Overview of the calculated band gap, shear modulus and longitudinal speed of sound of crystals that contain germanium

Listed below are the band gap, shear modulus and longitudinal speed of sound of 8 crystals that contain germanium, as calculated with r2SCAN using VASP 6.6.1.

| crystal | structure | band gap (eV) | shear modulus (GPa) | longitudinal speed of sound (km/s) |
|---|---|---|---|---|
| MgGeAs2 | I-42d | 1.2 | 29 | 4.892 |
| Ga4SiGeSe2 | I-4 | 1.1 | 37 | 4.821 |
| CdGeP2 | I-42d | 1.2 | 39 | 5.268 |
| Sc3AlGe | Pm-3m | 0.0 | 44 | 6.277 |
| Mg8Si3Ge | Pm-3m | 0.3 | 51 | 7.408 |
| GeS | rock salt | 0.0 | 53 | 5.583 |
| Sc2Al4FeGe2 | I4/mmm | 0.0 | 62 | 6.522 |
| GeC | rock salt | 0.0 | 129 | 7.193 |

The longitudinal speeds of sound and shear moduli in the table are broadly correlated: crystals with a higher longitudinal speed of sound mostly show a higher shear modulus. One deviation from the trend is found when Mg8Si3Ge is compared with Sc2Al4FeGe2: with a higher longitudinal speed of sound (7.408 km/s against 6.522 km/s), Mg8Si3Ge nevertheless has a shear modulus that is lower (51 GPa against 62 GPa). The longitudinal speed of sound ranges from 4.821 km/s for Ga4SiGeSe2 to 7.408 km/s for Mg8Si3Ge.